The following table holds 9 point defects in crystals that contain aluminium. For each of them the distance to the site's neighbours and change in volume per atom were calculated with rigid-ion Morse, and the program used was LAMMPS 22 Jul 2025.

<table>
<tr><th>crystal</th><th>crystal structure</th><th>defect</th><th>mean distance to neighbours (Å)</th><th>change in volume (%)</th></tr>
<tr><td>Al2O3</td><td>Pbcn</td><td>Er-doped, cell of 40 atoms</td><td>2.19</td><td>3.87</td></tr>
<tr><td>BaAl2Si2O8</td><td>P-3</td><td>Sn-doped, cell of 39 atoms</td><td>1.89</td><td>3.14</td></tr>
<tr><td>CaAl2O4</td><td>P2_1/m</td><td>Sr-doped, cell of 28 atoms</td><td>2.51</td><td>2.05</td></tr>
<tr><td>Al2SiO5</td><td>Pnma</td><td>Ge-doped, cell of 32 atoms</td><td>1.69</td><td>1.63</td></tr>
<tr><td>ZnAl2O4</td><td>spinel</td><td>Mg-doped, cell of 28 atoms</td><td>1.94</td><td>0.17</td></tr>
<tr><td>AlCuO2</td><td>R-3m</td><td>Li-doped, cell of 28 atoms</td><td>1.86</td><td>0.13</td></tr>
<tr><td>Al2NiO4</td><td>spinel</td><td>Zn-doped, cell of 28 atoms</td><td>1.93</td><td>-0.10</td></tr>
<tr><td>Al2CoO4</td><td>spinel</td><td>Zn-doped, cell of 28 atoms</td><td>1.93</td><td>-0.11</td></tr>
<tr><td>Al2Co3GeO8</td><td>Imm2</td><td>Ni-doped, cell of 28 atoms</td><td>2.05</td><td>-0.25</td></tr>
</table>

In this table, the change in volume per atom and the distance to the site's neighbours show no clear relation to each other. Of all the crystals in the table, Er-doped Al2O3 has the largest change in volume per atom, 3.87 %, and Ni-doped Al2Co3GeO8 the smallest, -0.25 %.